The values in the table are computed ones: the lattice parameter c and volume per atom of 9 crystals of space group I4/mcm that contain cobalt, from PET-OMat-S runs in UPET. The mean atomic mass is included for reference and is simply worked out from the formula of each crystal.

```
crystal   c (Å)  volume per atom (Å³)  mean atomic mass (u)
CoPb2    5.7110                  21.8                   158
Sc2Co    5.6555                  18.7                    50
CoSn2    5.4733                  18.6                    99
CoGe2    5.1004                  14.2                    68
Co2Pd    5.0908                  13.7                    75
Co2Ir    5.0403                  13.6                   103
Co2Rh    4.9885                  13.3                    74
CoMo2    4.7665                  14.0                    84
MnCo2    4.2701                  11.1                    58
```

Most crystals with a larger lattice parameter c also show a larger volume per atom, but this holds as a tendency rather than a rule. Compare Co2Ir with CoMo2. Although Co2Ir has a larger lattice parameter c (5.0403 Å versus 4.7665 Å), its volume per atom is smaller (13.6 Å³ versus 14.0 Å³). In the lattice parameter c column the two ends are CoPb2 and MnCo2: CoPb2 has the largest lattice parameter c with 5.7110 Å, and MnCo2 the smallest lattice parameter c with 4.2701 Å.